The values below are calculated, not measured. They give the volume per atom, effective electron mass and band gap of 11 crystals of space group C2, from r2SCAN runs in VASP 6.6.1.

| crystal | volume per atom (Å³) | electron mass (mₑ) | band gap (eV) |
|---|---|---|---|
| Ga2In3As5 | 26.04 | 0.02 | 0.3 |
| Cd2HgTeSeS | 29.84 | 0.05 | 0.4 |
| Cd2AsP3 | 23.13 | 0.29 | 0.9 |
| Al4GaSb2AsP2 | 24.25 | 0.25 | 1.1 |
| CaCu2GeSe2S2 | 22.08 | 0.22 | 1.3 |
| Mg4Hg2Te4SeS | 31.22 | 0.16 | 1.4 |
| Zr3Ge3N8 | 12.78 | 0.70 | 2.0 |
| SiSn3O8 | 12.79 | 0.31 | 2.0 |
| AlGa3Cd2S8 | 22.77 | 0.25 | 2.9 |
| Rb3NaH4 | 23.53 | 0.53 | 3.3 |
| Ta3NbGa4O16 | 10.66 | 1.14 | 3.8 |

The band gap ranges from 0.3 eV for Ga2In3As5 to 3.8 eV for Ta3NbGa4O16. The table shows a trend. When the effective electron mass is larger, the band gap is mostly larger too. Compare Cd2AsP3 and Mg4Hg2Te4SeS: effective electron mass 0.29 mₑ and 0.16 mₑ, band gap 0.9 eV and 1.4 eV. Here the crystal with the larger effective electron mass has the smaller band gap, against the trend. The band gap averages 0.8 eV over the 3 crystals that contain arsenic. Over the other crystals it averages 2.1 eV.